The data set covers 12 elemental crystals. For each crystal it gives density, shortest interatomic distance and volume per atom, calculated with PBEsol using the unnamed plane-wave code.

```
crystal  structure  density (g/cm³)  shortest distance (Å)  volume per atom (Å³)
Al             fcc             2.77                  2.838                  16.2
Sc             hcp             3.16                  3.177                  23.6
C             Ia-3             3.63                  1.453                   5.5
Ba             fcc             3.91                  4.353                  58.6
Sb         diamond             4.99                  2.974                  40.5
Cr         diamond             5.50                  2.169                  15.7
Mn         diamond             6.27                  2.114                  14.6
Fe         diamond             6.69                  2.081                  13.9
Rh         diamond             8.52                  2.353                  20.1
Ag             fcc            10.75                  2.867                  16.7
Au             fcc            19.21                  2.887                  17.0
Ir             fcc            22.72                  2.709                  14.1
```

- The density ranges from 2.77 g/cm³ for Al to 22.72 g/cm³ for Ir.
- Knowing the density of a crystal here says little about its volume per atom.
- The relation used here is simple. Density equals mean atomic mass over volume per atom. For u and Å³, the conversion factor to g/cm³ is 1.6605.